# Maximum gap near the Fermi level and outward shift of the neighbours of point defects in crystals that contain titanium

This table holds the maximum gap near the Fermi level and outward shift of the neighbours of 9 point defects in crystals that contain titanium. The numbers come from PBE calculations run in the unnamed plane-wave code.

```
crystal      crystal structure                                                                defect  max. gap near the Fermi level (eV)  mean outward shift of neighbours (Å)
TiPtSn            half-Heusler                                          Sn vacancy, cell of 23 atoms                               0.210                                   0.0
Ba2TiPbO6                 P4mm                                   Pb-on-Ba antisite, cell of 40 atoms                               1.046                                   0.0
HfTiPb2O6                 I4mm                            O vacancy (next to 1 Hf), cell of 29 atoms                               1.181                                   0.2
Ba2TiSnO6                 Amm2                   O vacancy (next to 1 Sn and 1 Ti), cell of 29 atoms                               1.205                                  -0.1
MgTi2GeO6                   R3                                          Mg vacancy, cell of 39 atoms                               1.282                                   0.1
HfTiGe2O8                 Immm             O vacancy (next to 1 Ge, 1 Hf and 1 Ti), cell of 35 atoms                               1.293                                  -0.1
Ba4Ti2PtO10               Cmce                                          Ti vacancy, cell of 33 atoms                               1.958                                   0.2
TiO2                      Pnnm  O vacancy, +1.5% biaxial strain in the (100) plane, cell of 47 atoms                               1.977                                   0.3
TiSi2O6                     C2                                   Si-on-Ti antisite, cell of 36 atoms                               4.115                                  -0.2
```

Outward shift of the neighbours and maximum gap near the Fermi level seem unrelated in this set of crystals. Neither follows the other in a clear way. The outward shift of the neighbours spans from -0.2 Å for the Si-on-Ti antisite in TiSi2O6 to 0.3 Å for the O vacancy in TiO2.